The outward shift of the neighbours, maximum shift of a host atom and defect formation energy of point defects in crystals that contain carbon

For 18 point defects in crystals that contain carbon, the following table gives the outward shift of the neighbours, maximum shift of a host atom and defect formation energy as calculated with MACE-MPA-0 in MACE 0.3.16.

```
crystal   crystal structure                                                                              defect  mean outward shift of neighbours (Å)  max. shift of a host atom (Å)  defect formation energy (eV)
GeSiC2                 P3m1  C vacancy (next to 4 Ge), −1% biaxial strain in the (0001) plane, cell of 31 atoms                                  −0.1                          0.110                          1.09
Nb2InC             P6_3/mmc                                                 Nb-on-In antisite, cell of 32 atoms                                   0.0                          0.047                          0.59
V2AlC              P6_3/mmc                                                         V vacancy, cell of 31 atoms                                   0.0                          0.057                          3.77
Zr2AlC             P6_3/mmc                                                 Zr-on-Al antisite, cell of 32 atoms                                   0.0                          0.165                          0.66
Zr2CS              P6_3/mmc                                                         S vacancy, cell of 31 atoms                                   0.0                          0.023                          4.03
Nb2GaC             P6_3/mmc                                                 Ga-on-Nb antisite, cell of 32 atoms                                   0.0                          0.069                          2.74
Si4Ge3C               P-42m          Ge-on-Si antisite, −3% biaxial strain in the (001) plane, cell of 32 atoms                                   0.0                          0.064                          0.05
Hf4C3N                Pm-3m                                          Hf vacancy (next to 6 C), cell of 31 atoms                                   0.1                          0.069                          7.64
Ta2NbVC4               Pmm2                                                         V vacancy, cell of 31 atoms                                   0.1                          0.108                          3.97
HfTi3CN3             P4/mmm                                          Ti vacancy (next to 6 N), cell of 31 atoms                                   0.1                          0.108                          3.35
NbGaC2               P6_3mc                                 C vacancy (next to 3 Ga and 1 Nb), cell of 31 atoms                                   0.1                          0.246                         −0.78
HfTiC2               P4/mmm                                                        Ti vacancy, cell of 31 atoms                                   0.1                          0.144                          7.06
MoSi4C5                P3m1                                          Si vacancy (site 4 of 4), cell of 39 atoms                                   0.2                          0.275                          5.27
SiC                      Cm                                          Si vacancy (site 5 of 5), cell of 29 atoms                                   0.3                          0.782                          2.42
Ge3C                   P3m1                                          Ge vacancy (next to 3 C), cell of 35 atoms                                   0.3                          0.433                          2.09
SiPbTeC                   –                                                 Pb vacancy, sheet, cell of 35 atoms                                   0.3                          0.332                          2.14
Si9GeC2                  Pm                                    Ge-on-C antisite (site 2 of 2), cell of 24 atoms                                   0.3                          0.353                          0.62
Ge6SnC                 P3m1                                                        Sn vacancy, cell of 31 atoms                                   0.3                          0.345                          3.35
```

Looking down the maximum shift of a host atom column, the largest value belongs to the Si vacancy in SiC (0.782 Å) and the smallest to the S vacancy in Zr2CS (0.023 Å). As a rule of thumb, the maximum shift of a host atom tends to be larger where the outward shift of the neighbours is larger. There are exceptions. Not all crystals follow this pattern. The outward shift of the neighbours is larger for the Hf vacancy in Hf4C3N (0.1 Å) than for the Zr-on-Al antisite in Zr2AlC (0.0 Å), whereas the maximum shift of a host atom of the Hf vacancy in Hf4C3N (0.069 Å) is smaller than that of the Zr-on-Al antisite in Zr2AlC (0.165 Å). On average, the maximum shift of a host atom is 0.319 Å for the 6 crystals that contain silicon and 0.151 Å for the rest.

These are neutral defects. The energies listed are for atoms exchanged with the pure elements.